The table below lists defect formation energy and maximum shift of a host atom for 10 zirconium interstitials, all calculated at the PBE+D3(BJ) level with VASP 6.6.1.

```
crystal,crystal structure,defect,defect formation energy (eV),max. shift of a host atom (Å)
ZrPtTeSe3,P3m1,"Zr interstitial, cell of 25 atoms",-1.357,2.73
ZrSeS,P6_3mc,"Zr interstitial, cell of 25 atoms",-4.092,0.15
ZrS2,CdI2 type,"Zr interstitial, cell of 28 atoms",2.752,0.20
ZrTiSe4,P2/m,"Zr interstitial, +2.4% biaxial strain in the (100) plane, cell of 25 atoms",-2.074,0.17
ZrSnS4,P-3m1,"Zr interstitial, cell of 25 atoms",-2.367,0.37
ZrHf3Se8,C2/m,"Zr interstitial, cell of 25 atoms",-1.569,0.12
ZrHf2Se2S4,C2/m,"Zr interstitial, cell of 28 atoms",-1.708,0.15
ZrPCl,P3m1,"Zr interstitial, +0.8% biaxial strain in the (0001) plane, cell of 28 atoms",-0.658,0.22
ZrCl3,P6_3/mcm,"Zr interstitial, cell of 25 atoms",1.625,0.35
ZrSn3Se5S3,Pm,"Zr interstitial, cell of 25 atoms",-2.757,0.38
```

Across these crystals, maximum shift of a host atom does not follow defect formation energy in any obvious way. The 6 crystals that contain selenium have a mean defect formation energy of -2.260 eV, and the others one of 0.338 eV.